# A table of films with (10-10) faces with their electron affinity and minimum direct gap

We calculated the electron affinity and minimum direct gap for 7 films with (10-10) faces with r2SCAN+D4 in VASP 6.6.1. The results are given in the table. The calculations started from structures that had been relaxed with r2SCAN.

| crystal | crystal structure | film | electron affinity (eV) | minimum direct gap (eV) |
|---|---|---|---|---|
| HgS(10-10) | wurtzite | 14.4 Å | 5.20 | 0.54 |
| CdSe(10-10) | wurtzite | 14.9 Å | 4.52 | 1.44 |
| BP(10-10) | wurtzite | 11.0 Å | 4.42 | 1.74 |
| CdTe(10-10) | wurtzite | 4.0 Å | 3.42 | 2.14 |
| Al5GaN6(10-10) | P31m | 14.1 Å | 2.52 | 3.49 |
| CsCdBr3(10-10) | P6_3/mmc | 19.8 Å | 2.42 | 3.66 |
| SiC(10-10) | wurtzite | 13.3 Å, H-capped | 2.11 | 3.42 |

Reading down the column, we found the largest minimum direct gap for CsCdBr3(10-10) (3.66 eV) and the smallest minimum direct gap for HgS(10-10) (0.54 eV). The table showed a tendency for the minimum direct gap to be smaller in crystals whose electron affinity was larger. Comparing Al5GaN6(10-10) with SiC(10-10) gave a counterexample. The electron affinity of Al5GaN6(10-10), 2.52 eV, was larger than that of SiC(10-10), 2.11 eV, whereas its minimum direct gap, 3.49 eV, was larger than the 3.42 eV found for SiC(10-10).